### Platinum-doped crystals: density of states near the Fermi level and distance to the site's neighbours

For 8 platinum-doped crystals, the density of states near the Fermi level and distance to the site's neighbours given below were calculated with PBEsol using Quantum ESPRESSO 7.5.

| crystal | crystal structure | defect | DOS within 0.4 eV of the Fermi level (states/eV per atom) | mean distance to neighbours (Å) |
|---|---|---|---|---|
| Rh | fcc | Pt-doped, cell of 27 atoms | 1.4 | 2.69 |
| NiRuMo6 | Pm-3 | Pt-doped, cell of 32 atoms | 1.1 | 2.79 |
| PdIr2W | P-6m2 | Pt-doped, +0.75% biaxial strain in the (0001) plane, cell of 36 atoms | 0.8 | 2.79 |
| AgAuPd2 | P2/m | Pt-doped, cell of 32 atoms | 0.6 | 2.80 |
| NbAl2Ru | I-4m2 | Pt-doped, cell of 32 atoms | 0.5 | 2.78 |
| NiTe2 | CdI2 type | Pt-doped, cell of 27 atoms | 0.5 | 2.67 |
| TaAlRu2 | P4/mmm | Pt-doped, cell of 32 atoms | 0.4 | 2.85 |
| CoNi3Si4 | R3 | Pt-doped, cell of 32 atoms | 0.3 | 2.50 |

Density of states near the Fermi level and distance to the site's neighbours are not clearly related in these crystals. The highest density of states near the Fermi level, 1.4 states/eV per atom, belongs to Pt-doped Rh, the lowest, 0.3 states/eV per atom, to Pt-doped CoNi3Si4.